# Point defects in crystals that contain cobalt: calculated maximum atomic spin moment and density of states near the Fermi level

Below are 8 point defects in crystals that contain cobalt. For each one, FLEUR MaX-R8.1 calculations at the PBEsol level give the maximum atomic spin moment and density of states near the Fermi level shown. The crystal structures were relaxed with PBE before these calculations.

\begin{tabular}{lrrrr}
\hline
crystal & crystal structure & defect & max. spin moment of an atom (μB) & DOS within 0.4 eV of the Fermi level (states/eV per atom) \\
\hline
Al2CoNi & P4/mmm & 25\% Au & 0.6 & 0.49 \\
Al4CoRhRu2 & P4/mmm & 25\% Mo & 0.6 & 0.60 \\
Co2B & I4/mcm & 12.5\% C & 1.1 & 1.05 \\
AlCo2Ni & I4/mmm & 20\% Cd & 1.5 & 1.17 \\
Mn3Co3Ge2 & Amm2 & 25\% Zn & 2.0 & 1.19 \\
Co3Rh2Ru & P3m1 & 16.7\% Ni & 1.8 & 1.23 \\
CoIr & P4/nmm & 25\% Mn & 2.6 & 1.26 \\
Mn2Co3Ni3 & P-4m2 & 16.7\% Zn & 3.0 & 1.29 \\
\hline
\end{tabular}

If you average the maximum atomic spin moment over the 3 crystals that contain aluminium, you get 0.9 μB. For the remaining crystals you get 2.1 μB. In general, a higher density of states near the Fermi level goes with a larger maximum atomic spin moment in this table. Co3Rh2Ru with 16.7% Ni does not fit this tendency: its density of states near the Fermi level is higher than that of Mn3Co3Ge2 with 25% Zn (1.23 states/eV per atom against 1.19 states/eV per atom), yet its maximum atomic spin moment is smaller, 1.8 μB against 2.0 μB.